Crystals of the Cu3Au type: transverse speed of sound, elastic constant C11 and lattice parameter a

Table entries give the transverse speed of sound, elastic constant C11 and lattice parameter a for 11 crystals of the Cu3Au type. These values come from PET-OMAD-S calculations carried out in UPET.

| crystal | transverse speed of sound (km/s) | C11 (GPa) | a (Å) |
|---|---|---|---|
| NaPb3 | 1.20 | 46 | 4.8537 |
| Mg3Bi | 1.66 | 63 | 4.5645 |
| LiIn3 | 1.47 | 59 | 4.4731 |
| Ag3Hg | 1.67 | 142 | 4.1214 |
| Ti3Hg | 2.04 | 143 | 4.0752 |
| YPt3 | 2.16 | 257 | 4.0600 |
| Ag3Au | 1.79 | 161 | 4.0533 |
| InPt3 | 1.83 | 257 | 3.9914 |
| Pt3Ge | 1.84 | 303 | 3.9109 |
| PtRu3 | 3.65 | 540 | 3.7988 |
| Ni3Pb | 2.25 | 225 | 3.7540 |

Where the transverse speed of sound is higher, the lattice parameter a is mostly smaller. Ti3Hg and Ag3Au run against this tendency. Ti3Hg has the higher transverse speed of sound (2.04 km/s against 1.79 km/s), yet its lattice parameter a is larger (4.0752 Å against 4.0533 Å). A mean transverse speed of sound of 2.37 km/s is found for the 4 crystals that contain platinum. The rest of the table gives a mean of 1.73 km/s.